### Computed band gap and density for crystals of four elements

This table gives calculated band gap and density for 10 crystals of four elements. The calculations used PBEsol and were run in VASP 6.6.1. The mean atomic mass is not a calculated result. It follows from the formula.

<table>
<tr><th>crystal</th><th>structure</th><th>band gap (eV)</th><th>mean atomic mass (u)</th><th>density (g/cm³)</th></tr>
<tr><td>Ti4Ta4CN7</td><td>Amm2</td><td>0.00</td><td>64</td><td>10.622</td></tr>
<tr><td>Ta2Nb3V2C7</td><td>R3m</td><td>0.00</td><td>59</td><td>9.448</td></tr>
<tr><td>ZnCdHg10Te12</td><td>P1</td><td>0.33</td><td>155</td><td>8.685</td></tr>
<tr><td>ZrNb2Pb3O9</td><td>P4/mmm</td><td>0.00</td><td>70</td><td>8.541</td></tr>
<tr><td>TiTaAlC</td><td>P-3m1</td><td>0.00</td><td>67</td><td>8.001</td></tr>
<tr><td>AlNiCuMo</td><td>Pmmm</td><td>0.00</td><td>61</td><td>7.926</td></tr>
<tr><td>Y2Sc2InN5</td><td>I4/mmm</td><td>0.18</td><td>45</td><td>5.863</td></tr>
<tr><td>Rb2CuSbBr6</td><td>P-3m1</td><td>1.51</td><td>84</td><td>4.440</td></tr>
<tr><td>Al3GaSb2As2</td><td>Amm2</td><td>0.39</td><td>68</td><td>4.359</td></tr>
<tr><td>Al2B2PN3</td><td>P3m1</td><td>0.72</td><td>19</td><td>3.143</td></tr>
</table>

As a rule, a larger band gap comes with a lower density here, with some exceptions. ZnCdHg10Te12 and AlNiCuMo are an exception. ZnCdHg10Te12 has a larger band gap than AlNiCuMo (0.33 eV and 0.00 eV), but a higher density (8.685 g/cm³ and 7.926 g/cm³). The mean band gap is 0.00 eV among the 3 crystals that contain carbon and 0.45 eV among the others.